Table contents: density and mean nearest-neighbour distance of 13 crystals of two elements, from SevenNet-0 calculations performed with SevenNet. Mean atomic masses are derived from the formulae and do not result from the calculations.

```
crystal              density (g/cm³)  mean nearest-neighbour distance (Å)  mean atomic mass (u)
Y2C3 (I-43d)                    5.03                               1.8096                 42.77
Ge3N4 (P31c)                    5.09                               1.8521                 39.13
SnO2 (P6_322)                   3.39                               1.9490                 50.24
Zn3O4 (Fd-3m)                   5.51                               2.0024                 37.16
ZrO2 (C2/m)                     4.43                               2.0314                 41.07
WC (WC type)                   15.38                               2.2105                 97.93
Ni3Si (Cu3Au type)              7.94                               2.4720                 51.04
Ni3Ir (Pmm2)                   12.85                               2.5219                 92.07
Nb3Co (Pm-3n)                   8.57                               2.6135                 84.41
GdNi2 (cubic Laves)             9.80                               2.6900                 91.55
Fe3Sn (Cu3Au type)              8.57                               2.6965                 71.56
LiAl (Fd-3m)                    1.75                               2.7544                 16.96
KZn2 (cubic Laves)              3.95                               3.1035                 56.62
```

WC has the highest density in the table (15.38 g/cm³), and LiAl has the lowest density (1.75 g/cm³). A higher density is mostly accompanied by a higher mean atomic mass. Zn3O4 deviates from this trend: its density (5.51 g/cm³) exceeds that of SnO2 (3.39 g/cm³), yet its mean atomic mass (37.16 u) is lower than that of SnO2 (50.24 u). Despite heavier atoms, SnO2 falls below Zn3O4 in density. This follows from the larger volume per atom, 24.6 Å³ against 11.2 Å³, as density is the ratio of mean atomic mass to volume per atom. For the subset of 3 crystals that contain nickel, the mean density is 10.20 g/cm³. For the remaining crystals it is 6.17 g/cm³.